**Calculated distance to the site's neighbours, density of states near the Fermi level, change in volume per atom and maximum atomic spin moment of tin-doped crystals**

The calculations used PBEsol in the unnamed code and cover 8 tin-doped crystals. For each, the table gives the distance to the site's neighbours, density of states near the Fermi level, change in volume per atom and maximum atomic spin moment.

```
crystal,crystal structure,defect,mean distance to neighbours (Å),DOS within 0.4 eV of the Fermi level (states/eV per atom),change in volume (%),max. spin moment of an atom (μB)
Al4CoNi3,Im-3m,"Sn-doped, cell of 32 atoms",2.55,0.545,1.89,0.403
V2AuPdS4,P-3m1,"Sn-doped, cell of 32 atoms",2.50,0.441,5.70,0.422
Fe2SiGe,P-6m2,"Sn-doped, cell of 36 atoms",2.51,0.784,2.14,1.316
MnO2,rutile,"Sn-doped, cell of 24 atoms",2.02,0.201,4.60,2.228
Sr2TiFeO6,P4/mmm,"Sn-doped, cell of 40 atoms",2.02,0.176,1.51,2.562
FeCo2Si,Heusler,"Sn-doped, cell of 32 atoms",2.53,1.069,2.50,2.754
GaFeCo2,Heusler,"Sn-doped, cell of 32 atoms",2.52,0.545,1.92,2.800
MnInO3,P6_3/mmc,"Sn-doped, cell of 30 atoms",2.01,0.164,3.81,3.384
```

The distance to the site's neighbours is largest for Sn-doped Al4CoNi3 and smallest for Sn-doped MnInO3. The distance to the site's neighbours mostly increases with the density of states near the Fermi level, so a higher density of states near the Fermi level usually means a larger distance to the site's neighbours. The tendency does not hold for Sn-doped Fe2SiGe and Sn-doped Al4CoNi3. Although Sn-doped Fe2SiGe has a higher density of states near the Fermi level, 0.784 states/eV per atom compared with 0.545 states/eV per atom, its distance to the site's neighbours of 2.51 Å is smaller than the 2.55 Å of Sn-doped Al4CoNi3.